Calculated lattice parameter b and lattice parameter a, crystals of space group Pmmm that contain sulfur

This entry records the lattice parameter b and lattice parameter a of 13 crystals of space group Pmmm that contain sulfur. The values came from r2SCAN calculations run in the unnamed plane-wave code.

```json
[
  {"crystal": "Sn3Pb3Te5S", "b (Å)": 6.40, "a (Å)": 4.4977},
  {"crystal": "Pb6Te3SeS2", "b (Å)": 6.35, "a (Å)": 4.4309},
  {"crystal": "Cd3Pb3Te5S", "b (Å)": 6.16, "a (Å)": 4.4238},
  {"crystal": "Ge3Pb3Te5S", "b (Å)": 6.19, "a (Å)": 4.4063},
  {"crystal": "Pb2TeS", "b (Å)": 6.33, "a (Å)": 4.3975},
  {"crystal": "Zr3HfS8", "b (Å)": 6.25, "a (Å)": 4.3790},
  {"crystal": "Pb4Se3S", "b (Å)": 6.13, "a (Å)": 4.3313},
  {"crystal": "SnPb3Se2S2", "b (Å)": 6.03, "a (Å)": 4.2770},
  {"crystal": "Sn4Se3S", "b (Å)": 5.98, "a (Å)": 4.2188},
  {"crystal": "Cd4Se3S", "b (Å)": 5.63, "a (Å)": 3.9777},
  {"crystal": "Na3InS2", "b (Å)": 5.21, "a (Å)": 3.9568},
  {"crystal": "Ge4Se3S", "b (Å)": 5.57, "a (Å)": 3.9343},
  {"crystal": "MgZnCd2S4", "b (Å)": 5.32, "a (Å)": 3.7605}
]
```

At the top of the range for lattice parameter b stood Sn3Pb3Te5S with 6.40 Å, and at the bottom stood Na3InS2 with 5.21 Å. The table showed a tendency for the lattice parameter a to be larger in crystals whose lattice parameter b was larger.

Pb2TeS and Cd3Pb3Te5S were one exception. Although Pb2TeS had the larger lattice parameter b (6.33 Å, against 6.16 Å for Cd3Pb3Te5S), its lattice parameter a of 4.3975 Å was smaller than the 4.4238 Å of Cd3Pb3Te5S. Down the group, step by step, the lattice parameter b went up without exception: Ge4Se3S 5.57 Å, Sn4Se3S 5.98 Å, Pb4Se3S 6.13 Å.